This table covers volume per atom and density for 13 crystals of space group R-3 that contain fluorine. The numbers come from calculations. They were run in UPET with PET-OMat-S. One column is not computed: the mean atomic mass. It is taken from the formula.

```
crystal  volume per atom (Å³)  density (g/cm³)  mean atomic mass (u)
Li3FeF6                 10.92             2.90                 19.07
CuSnF6                  14.01             4.39                 37.03
CaSnF6                  18.39             3.08                 34.10
MnPtF6                  14.41             5.24                 45.50
MnWF6                   16.66             4.39                 44.10
LiPF6                   11.71             2.69                 18.99
LiNbF6                  15.72             2.82                 26.73
Li3VF6                  11.05             2.79                 18.57
LiAsF6                  12.65             3.21                 24.48
CsBiF6                  21.07             4.49                 56.98
NiPtF6                  12.75             5.99                 45.97
ZnWF6                   14.87             5.07                 45.40
CdSnF6                  16.73             4.28                 43.14
```

The density tends to follow the mean atomic mass. Crystals whose mean atomic mass is higher mostly have a density that is higher. Not every pair fits. CsBiF6 has the higher mean atomic mass, 56.98 u compared with 45.50 u for MnPtF6. Its density, 4.49 g/cm³, is lower than the 5.24 g/cm³ of MnPtF6.

CsBiF6 is the less dense crystal, although its atoms are heavier. The volume per atom settles it. It is 21.07 Å³ for CsBiF6 and 14.41 Å³ for MnPtF6. Density equals mean atomic mass over volume per atom. The larger volume outweighs the larger mass. Consider the crystals that contain lithium. There are 5 of them. On average their density is 2.88 g/cm³, against 4.62 g/cm³ for the others.